Computed transverse speed of sound and Young's modulus for a set of crystals of three elements

For 9 crystals of three elements, the transverse speed of sound and Young's modulus were calculated with PBEsol+D3(BJ), using GPAW 26.7.0. The table collects the results.

| crystal | structure | transverse speed of sound (km/s) | Young's modulus (GPa) |
|---|---|---|---|
| Hg2SeS | P-4m2 | 1.25 | 35 |
| ZnCd3Te4 | P-43m | 1.62 | 43 |
| Cd2SeS | P-4m2 | 1.68 | 43 |
| ZnCd3Se4 | P-43m | 1.73 | 48 |
| CsSnAs | P6_3mc | 1.82 | 46 |
| GaInSe2 | P4/mmm | 1.91 | 65 |
| NaCdF3 | cubic perovskite | 2.16 | 51 |
| Sr4Te3S | Pm-3m | 2.30 | 65 |
| MgZnO2 | P4/mmm | 4.40 | 264 |

As a rule, though not without exceptions, a higher transverse speed of sound goes with a higher Young's modulus in this table. Compare CsSnAs with ZnCd3Se4: a higher transverse speed of sound for CsSnAs (1.82 km/s against 1.73 km/s) comes with a lower Young's modulus (46 GPa against 48 GPa). Among the 3 crystals that contain zinc, the mean Young's modulus is 118 GPa. The other crystals give a mean of 51 GPa. MgZnO2 has the highest Young's modulus in the table, 264 GPa, and Hg2SeS has the lowest, at 35 GPa.